Calculated ionisation energy, electron affinity and minimum direct gap of films with (11-20) faces

The table brings together 17 films with (11-20) faces and their ionisation energy, electron affinity and minimum direct gap, every figure the result of a calculation with LDA, run in CP2K 2026.2. The crystal structures had already been relaxed with PBEsol before these calculations were made.

```
crystal            crystal structure             film  ionisation energy (eV)  electron affinity (eV)  minimum direct gap (eV)
MgGeN2(11-20)                    R3m            8.0 Å                   5.213                   4.537                     0.68
AlIn2Sb2As(11-20)               P3m1           11.1 Å                   4.912                   4.232                     0.69
SiGe2Sn(11-20)                  P3m1  6.2 Å, H-capped                   4.883                   3.073                     2.28
InBP2(11-20)                     R3m            3.6 Å                   5.562                   4.418                     1.17
Ga3AlAs4(11-20)                  R3m            4.0 Å                   5.374                   3.776                     1.80
Al4AsP3(11-20)                   R3m            7.8 Å                   5.762                   4.526                     1.46
Zn2HgTe3(11-20)                 P3m1            4.4 Å                   5.400                   3.412                     2.03
In2AsN(11-20)                    R3m            3.9 Å                   5.388                   4.092                     1.48
Ga5As2P3(11-20)                  R3m            7.8 Å                   5.271                   4.259                     1.51
AlGa3As2P2(11-20)                R3m            5.9 Å                   5.381                   5.136                     0.43
Y2ScAlO6(11-20)                P-6m2            7.0 Å                   5.444                   2.298                     3.15
Si2Ge5C(11-20)                  P3m1            9.4 Å                   4.776                   4.457                     0.40
ScAlN2(11-20)                   R-3m            6.0 Å                   4.295                   3.141                     1.50
Ca2SbCl(11-20)                  P3m1            4.6 Å                   4.407                   3.073                     1.42
MgZnO2(11-20)                   P3m1            8.2 Å                   6.014                   4.001                     2.02
Si2GeSn(11-20)                  P3m1  6.1 Å, H-capped                   5.029                   3.192                     2.43
Al3InN4(11-20)                  P3m1            6.4 Å                   5.757                   4.231                     1.53
```

Y2ScAlO6(11-20) has the largest minimum direct gap in the table, 3.15 eV, and Si2Ge5C(11-20) the smallest minimum direct gap, 0.40 eV. As a loose trend, the minimum direct gap is smaller in those crystals whose electron affinity is larger. The comparison of MgZnO2(11-20) with Ca2SbCl(11-20) goes against the trend. With 4.001 eV to 3.073 eV, MgZnO2(11-20) has the larger electron affinity, but with 2.02 eV to 1.42 eV, its minimum direct gap is the larger of the two.